Below are 9 gold-doped crystals with their density of states near the Fermi level and substitution energy. The values come from calculations with r2SCAN, run in VASP.

| crystal | crystal structure | defect | DOS within 0.4 eV of the Fermi level (states/eV per atom) | substitution energy (eV) |
|---|---|---|---|---|
| Th3Tl5 | Cmcm | Au-doped, cell of 32 atoms | 0.560 | -0.805 |
| InPd3 | I4/mmm | Au-doped, cell of 32 atoms | 0.439 | 0.071 |
| PtSb2 | Pa-3 | Au-doped, cell of 24 atoms | 0.216 | 1.519 |
| AlInIr6 | P4/mmm | Au-doped, cell of 32 atoms | 0.912 | 0.141 |
| WSi2 | I4/mmm | Au-doped, cell of 27 atoms | 0.285 | 2.939 |
| ThNi2 | cubic Laves | Au-doped, cell of 24 atoms | 1.026 | 0.032 |
| VIr3 | I4/mmm | Au-doped, cell of 32 atoms | 0.718 | 1.200 |
| TaPd3 | I4/mmm | Au-doped, cell of 36 atoms | 0.375 | 0.519 |
| InNi3 | Cu3Au type | Au-doped, cell of 32 atoms | 0.772 | 0.051 |

Crystals with a higher substitution energy mostly have a lower density of states near the Fermi level. The tendency does not hold for Au-doped AlInIr6 and Au-doped Th3Tl5. The substitution energy of Au-doped AlInIr6 is higher (0.141 eV, against -0.805 eV for Au-doped Th3Tl5). Its density of states near the Fermi level is higher (0.912 states/eV per atom, against 0.560 states/eV per atom). The trend likewise fails for Au-doped VIr3 and Au-doped InPd3. With 1.200 eV, Au-doped VIr3 has a higher substitution energy than Au-doped InPd3 at 0.071 eV. But Au-doped VIr3 has a higher density of states near the Fermi level: 0.718 states/eV per atom against 0.439 states/eV per atom. Defect energies here are for neutral defects. Atoms come from or go to the pure elements.